### Calculated net spin moments per atom of crystals that contain iron

GPAW 26.7.0 was used with PBE to calculate the net spin moments per atom of 12 crystals that contain iron. The table gives the results. Before these calculations, the structures had been relaxed with PBEsol. Mean atomic mass depends only on the formula. It is not a result of the calculations.

| crystal | structure | mean atomic mass (u) | net moment per atom (μB) |
|---|---|---|---|
| FeS | R-3m | 44.0 | 0.0 |
| AlFe2BiO6 | R3 | 44.4 | 0.0 |
| VFeB8 | P2/m | 19.3 | 0.0 |
| CaFePb2O4 | Pmmm | 71.8 | 0.4 |
| ScFeBi2O6 | R3 | 61.5 | 0.5 |
| FeCo2NiB2 | Fmm2 | 42.3 | 0.7 |
| CdFeO2 | P4/mmm | 50.1 | 1.0 |
| MnFePd6 | P4/mmm | 93.7 | 1.1 |
| FeCoNi2 | F-43m | 58.0 | 1.4 |
| FeCoNiPt | Pmmm | 92.1 | 1.4 |
| Fe2PdPt | Pmm2 | 103.3 | 1.6 |
| FePd | CsCl type | 81.1 | 1.7 |

3 crystals in the table contain palladium. Their mean net spin moment per atom is 1.5 μB. The others average 0.6 μB. In most pairs of crystals, the one with the higher mean atomic mass also has the larger net spin moment per atom. CaFePb2O4 is an exception. Its mean atomic mass is higher than that of CdFeO2, 71.8 u against 50.1 u. Yet its net spin moment per atom is smaller, 0.4 μB against 1.0 μB.